## A comparison of volume per atom, elastic constant C33 and elastic constant C13 among crystals of three elements

For 11 crystals of three elements, the volume per atom, elastic constant C33 and elastic constant C13 were calculated with PET-MAD-S 1.6 using UPET 0.3.1, and the results are collected in the following table.

| crystal | structure | volume per atom (Å³) | C33 (GPa) | C13 (GPa) |
|---|---|---|---|---|
| Rb5ICl4 | P4/mmm | 37.9 | 35.6 | 5.0 |
| SnPb6Se7 | R-3m | 29.3 | 64.3 | 38.8 |
| Ge5Sn4C | R3m | 25.7 | 116.4 | 32.9 |
| GaIn6P7 | R3m | 24.9 | 126.9 | 37.4 |
| Ge2PbSe3 | P-3m1 | 24.8 | 83.9 | 41.8 |
| Na3Li3As2 | P3m1 | 20.7 | 71.7 | 3.5 |
| ZrWN | P4/nmm | 14.2 | 229.7 | 109.2 |
| NbVC | I-4m2 | 12.8 | 241.8 | 98.0 |
| Y2Sc3N5 | I4/mmm | 12.8 | 348.3 | 70.9 |
| InAlN2 | P4/nmm | 10.6 | 279.0 | 135.6 |
| Ti2MoN3 | P-3m1 | 9.6 | 385.1 | 214.2 |

Of the crystals listed, Rb5ICl4 has the largest volume per atom (37.9 Å³), while the smallest volume per atom belongs to Ti2MoN3 (9.6 Å³). On the whole, the elastic constant C33 runs against the volume per atom, with crystals of larger volume per atom mostly showing a lower elastic constant C33. The trend does not hold for every pair. For Ge5Sn4C the volume per atom is 25.7 Å³, larger than the 20.7 Å³ of Na3Li3As2, but the elastic constant C33 of Ge5Sn4C is 116.4 GPa, which is higher than the 71.7 GPa found for Na3Li3As2. Averaged over the 4 crystals that contain nitrogen, the volume per atom is 11.8 Å³, compared with 25.2 Å³ for the others.